**Crystals of space group R3m: maximum zone-centre phonon frequency without LO shift and mean nearest-neighbour distance**

What follows is a table of maximum zone-centre phonon frequency without LO shift and mean nearest-neighbour distance for 14 crystals of space group R3m, all of it calculated with PET-MAD-S 1.6 in UPET 0.3.1. These calculations do not show which of the crystals can be made in practice. Some of them exist only on paper.

```
crystal	max. phonon at Γ, no LO shift (cm⁻¹)	mean nearest-neighbour distance (Å)
TiSiC2	781	1.9242
GePb3C4	835	2.1087
B2CS	1058	1.6925
ZrHf4CN4	596	2.2690
AlIn6P7	438	2.5110
TiWCO	688	2.0854
GaAlSb2	318	2.6661
Al2PN	676	2.0229
Ga7Sb6As	255	2.6104
Ga4BSb3As2	588	2.4172
BaHfNCl	488	2.5151
InPd5Sn	200	2.6617
Hg2NF	440	2.2432
YSc3BN5	664	2.1885
```

The maximum zone-centre phonon frequency without LO shift and the mean nearest-neighbour distance largely move against each other: the higher the one, the smaller the other, as a rule. The tendency does not hold for GePb3C4 compared with Al2PN. Although the maximum zone-centre phonon frequency without LO shift of GePb3C4 is higher (835 cm⁻¹ against 676 cm⁻¹), its mean nearest-neighbour distance, 2.1087 Å, is larger than the 2.0229 Å of Al2PN. Of all the crystals in the table, GaAlSb2 has the largest mean nearest-neighbour distance, 2.6661 Å. The smallest mean nearest-neighbour distance, 1.6925 Å, belongs to B2CS.